The elastic constant C13 and bulk modulus of crystals of three elements

For 13 crystals of three elements, the elastic constant C13 and bulk modulus were calculated with SevenNet-0 using SevenNet, and the results are collected in the following table.

```
crystal             C13 (GPa)  bulk modulus (GPa)
SrCa6Ge (P4/mmm)           15                  18
LaLuSn6 (P4/mmm)           52                  56
Al4CuRu (P4/mmm)          101                 109
AlCuO2 (R3m)               91                 125
Fe2Co3Ni3 (P4mm)          137                 153
AlIn4N5 (I4/mmm)          138                 178
NbSiC2 (P6_3mc)           140                 194
Ir4Si3Ge (R3)             191                 224
Nb3Co12Mo (P4/mmm)        200                 225
TaNbCo6 (P4/mmm)          197                 225
TiNb3Ru4 (P4/mmm)         219                 231
BeNiPt2 (P4/mmm)          229                 247
TiNb2C3 (P-3m1)           215                 281
```

The bulk modulus spans from 18 GPa for SrCa6Ge up to 281 GPa for TiNb2C3. On the whole, a higher elastic constant C13 goes with a higher bulk modulus in this table.

For Al4CuRu and AlCuO2 the tendency does not hold. With 101 GPa, the elastic constant C13 of Al4CuRu is higher than the 91 GPa of AlCuO2, yet its bulk modulus, 109 GPa, is lower than 125 GPa. A mean bulk modulus of 231 GPa is found for the 5 crystals that contain niobium, compared with 139 GPa for the others.